Calculations with r2SCAN in VASP supply the net spin moments per atom of 9 crystals that contain manganese, which the following table sets side by side. All calculations start from crystal structures that PBE+U has already relaxed. Unlike the other columns, the mean atomic mass needs no calculation beyond the formula itself.

| crystal | structure | net moment per atom (μB) | mean atomic mass (u) |
|---|---|---|---|
| MnTl2O2F | C2/m | 0.000 | 85.8 |
| Mn2SeO4F2 | C2/c | 0.000 | 32.3 |
| LiMnO2 | Fddd | 0.000 | 23.5 |
| MnFeGe2O6 | C2/c | 0.000 | 35.2 |
| Li4Mn3CoO8 | P2 | 0.250 | 23.7 |
| MnAl2F9 | Cmcm | 0.333 | 23.3 |
| SrMn2F10 | Pc | 0.462 | 29.8 |
| ZrMnTlF7 | Cmcm | 0.500 | 48.4 |
| VMn6HgO12 | P-1 | 1.250 | 38.7 |

We find no obvious pattern linking the net spin moment per atom to the mean atomic mass across the table.